The table below lists the density and effective hole mass of 9 crystals that contain cadmium, as calculated with r2SCAN in VASP.

| crystal | structure | density (g/cm³) | hole mass (mₑ) |
|---|---|---|---|
| Mg3Zn2CdS6 | Pm | 3.198 | 0.6 |
| MgAl3InCdS8 | R3m | 3.485 | 1.3 |
| MgCd3S4 | Amm2 | 4.115 | 0.5 |
| Mg2ZnCdSe2S2 | C2/m | 4.795 | 0.5 |
| MgCd2Se3 | Cmc2_1 | 4.809 | 0.4 |
| Mg3Zn3Cd2O8 | Cm | 5.001 | 1.0 |
| Ga4CdSb4Se | R3m | 5.505 | 0.1 |
| ZnCd2Te2Se | Imm2 | 5.619 | 0.2 |
| CdTe | wurtzite | 5.646 | 0.3 |

The density ranges from 3.198 g/cm³ for Mg3Zn2CdS6 to 5.646 g/cm³ for CdTe. A tendency can be seen in the table: where the effective hole mass is larger, the density is usually lower. An exception to this is found in Mg3Zn3Cd2O8 and MgCd3S4. The effective hole mass of Mg3Zn3Cd2O8 is larger (1.0 mₑ against 0.5 mₑ), yet its density is higher, at 5.001 g/cm³ compared with 4.115 g/cm³.